This table holds outward shift of the neighbours, density of states near the Fermi level and defect formation energy of 15 point defects in crystals that contain silicon. Each value is an r2SCAN result from the unnamed code.

```
crystal,crystal structure,defect,mean outward shift of neighbours (Å),DOS within 0.4 eV of the Fermi level (states/eV per atom),defect formation energy (eV)
Zr3TiPt4Si4,Pm,"Zr vacancy (next to 6 Pt, 5 Si and 4 Zr), cell of 23 atoms",-0.03,0.5,3.90
Ti4Ni3IrSi4,Pm,"Ti vacancy (next to 2 Ir, 4 Ni and 5 Si), cell of 23 atoms",-0.03,0.7,3.82
Ti2NiPtSi2,Pmn2_1,"Si vacancy (next to 3 Ni, 1 Pt and 5 Ti), cell of 23 atoms",-0.06,0.6,3.80
Nb3WSi8,Immm,"Si vacancy (site 3 of 3), cell of 35 atoms",0.03,0.3,3.01
Ta2W3Si5Ge5,Cm,"Si vacancy (next to 1 Ge, 4 Si, 4 Ta and 1 W), cell of 44 atoms",0.01,0.3,2.87
Si4Ge3Sn,P3m1,"Ge vacancy (site 2 of 3), cell of 31 atoms",-0.09,0.1,2.71
Si4Ge3C,P-43m,"C vacancy, cell of 63 atoms",0.01,0.1,2.05
Ti3TaSi3Ge,Pmm2,"Si-on-Ti antisite (site 3 of 3), cell of 32 atoms",0.04,0.5,1.66
LiRh2Si2,P4/mbm,"Si vacancy, cell of 29 atoms",-0.10,0.2,1.06
CoNi3Si8,R-3m,"Si vacancy (site 2 of 4), cell of 35 atoms",0.05,0.2,1.06
Si3GeC2,Cmc2_1,"Ge-on-Si antisite (site 2 of 3), cell of 24 atoms",0.07,0.1,0.82
PtSi,Pnma,"Pt vacancy, cell of 31 atoms",-0.11,0.2,0.44
SiGeSn2,P3m1,"Sn-on-Ge antisite (next to 1 Si and 3 Sn), cell of 32 atoms",0.11,0.1,0.29
Si5Ge5Pb2,P3m1,"Si vacancy (site 5 of 5), cell of 35 atoms",-0.43,0.2,-0.28
Si2Ge7Sn,R3m,"Ge-on-Sn antisite, cell of 40 atoms",-0.12,0.0,-0.38
```

Sorting by defect formation energy does not bring out any clear order in outward shift of the neighbours. The Sn-on-Ge antisite in SiGeSn2 has the largest outward shift of the neighbours in the table, 0.11 Å. The Si vacancy in Si5Ge5Pb2 has the smallest, −0.43 Å.

Each defect is neutral, and its energy counts atoms exchanged with the pure elements.